Crystals that contain sulfur: elastic constant C13, Debye temperature, elastic constant C33 and Young's modulus

This table records the elastic constant C13, Debye temperature, elastic constant C33 and Young's modulus obtained for 11 crystals that contain sulfur. All values were calculated with Stillinger-Weber in LAMMPS.

| crystal | structure | C13 (GPa) | elastic Debye temperature (K) | C33 (GPa) | Young's modulus (GPa) |
|---|---|---|---|---|---|
| ZnCd2S3 | P3m1 | 42.8 | 342 | 133 | 102 |
| Zn6CdHgS8 | P3m1 | 60.7 | 298 | 127 | 77 |
| Zn3CdSe3S | R3m | 44.6 | 302 | 120 | 90 |
| Zn4TeSeS2 | P-4m2 | 70.3 | 318 | 113 | 93 |
| Zn2TeS | P-4m2 | 68.1 | 301 | 105 | 90 |
| Cd3Hg2SeS4 | I-4m2 | 43.3 | 257 | 96 | 82 |
| Cd2HgSeS2 | I-4m2 | 43.7 | 257 | 95 | 81 |
| Cd8Te4SeS3 | P3m1 | 29.6 | 230 | 92 | 66 |
| Cd8Te3Se4S | P3m1 | 29.2 | 230 | 92 | 67 |
| Hg4TeSe2S | P-42m | 43.3 | 165 | 71 | 49 |
| Hg4Te2SeS | P-42m | 41.5 | 154 | 67 | 45 |

Of all entries, the Debye temperature of ZnCd2S3 was highest (342 K), and that of Hg4Te2SeS was lowest (154 K). As a tendency, the Debye temperature was higher for crystals with a higher Young's modulus. Cd3Hg2SeS4 was an exception when compared with Zn6CdHgS8. Its Young's modulus was higher, 82 GPa against 77 GPa, and yet its Debye temperature was lower, 257 K against 298 K. The mean Debye temperature was 312 K for the 5 crystals that contain zinc, and 216 K for the rest.